### Table of density, minimum direct gap and mean nearest-neighbour distance for crystals that contain oxygen

We calculated the density, minimum direct gap and mean nearest-neighbour distance of 14 crystals that contain oxygen with PBEsol+U in VASP 6.6.1. The table reports the results. No calculation enters the mean atomic mass. It is derived from the formula of each crystal.

```
crystal    structure  density (g/cm³)  minimum direct gap (eV)  mean nearest-neighbour distance (Å)  mean atomic mass (u)
HfO2        fluorite            11.05                     3.75                                2.174                  70.2
ScZnAlO4         R3m             4.50                     3.71                                1.917                  28.8
NaLaO2      I4_1/amd             4.99                     3.10                                2.417                  48.5
Zn2SiSnO6         R3             6.39                     3.02                                1.865                  37.4
TiO2        I4_1/amd             3.80                     2.77                                1.950                  26.6
Ba2ZrTiO6      Fm-3m             6.14                     2.61                                2.191                  51.0
LiCoO2          R-3m             5.19                     2.54                                1.947                  24.5
HfTi3O8         Cmmm             5.63                     2.34                                1.980                  37.5
TiSnO4        I4_1md             5.54                     2.12                                1.994                  38.4
SrSnO3        I4/mcm             6.36                     1.84                                2.164                  50.9
HfSn3O8         Cmmm             7.46                     1.82                                2.069                  55.2
SnO2           Fd-3m             2.90                     1.62                                1.914                  50.2
MgZnCdO3          Cm             5.46                     1.12                                1.965                  41.7
SnO2        P4_2/mnm             6.84                     0.89                                2.067                  50.2
```

- Among these crystals, NaLaO2 reaches the largest mean nearest-neighbour distance. The crystal with the smallest mean nearest-neighbour distance is Zn2SiSnO6.
- As a rule, a higher mean atomic mass goes with a larger mean nearest-neighbour distance, though the rule need not hold for every pair.
- The tendency does not hold for SnO2 (Fd-3m) and HfTi3O8. Although the mean atomic mass is higher for SnO2 (Fd-3m), at 50.2 u compared with 37.5 u, its mean nearest-neighbour distance of 1.914 Å is smaller than the 1.980 Å of HfTi3O8.
- The tendency also fails for HfSn3O8 and NaLaO2. The mean atomic mass is higher for HfSn3O8 (55.2 u) than for NaLaO2 (48.5 u). The mean nearest-neighbour distance, by contrast, is smaller for HfSn3O8 (2.069 Å) than for NaLaO2 (2.417 Å).